**Crystals that contain lanthanum: computed formation energy, mean nearest-neighbour distance and density**

The table below lists the formation energy, mean nearest-neighbour distance and density of 15 crystals that contain lanthanum, calculated with PBEsol in SIESTA 5.4.2.

```
crystal,formation energy (eV/atom),mean nearest-neighbour distance (Å),density (g/cm³)
La2Mg3Cd5 (Amm2),-0.166,2.89,6.1
La3InSi (Pm-3m),-0.193,3.04,5.3
LaZn2 (Imma),-0.304,2.75,7.3
La3Pb (Cu3Au type),-0.408,3.56,8.1
Sr3LaSi8 (R32),-0.471,2.66,3.8
LaIn2 (Imma),-0.546,3.08,7.4
BaLaAl2Ge2 (Pmm2),-0.606,2.78,5.3
La2InAgSb4 (P-4m2),-0.660,3.13,7.6
CaLaBi (Cmm2),-0.739,3.24,6.5
LaPt2GeSn (Pmm2),-0.885,2.71,11.4
La2Sb (I4/mmm),-0.919,3.29,6.9
LaN (rock salt),-1.618,2.63,6.9
La2I3Br3 (P-6),-2.114,3.18,5.5
La4BiSbO4 (P4/mmm),-2.844,2.61,6.9
LaAlO3 (Imma),-3.477,2.02,6.5
```

When mean nearest-neighbour distance is compared with density, no clear pattern is found for these crystals. The lowest density is obtained for Sr3LaSi8 (3.8 g/cm³) and the highest density for LaPt2GeSn (11.4 g/cm³). Although the mean nearest-neighbour distance is nearly equal for Sr3LaSi8 (2.66 Å) and LaPt2GeSn (2.71 Å), their density differs clearly: 3.8 g/cm³ against 11.4 g/cm³.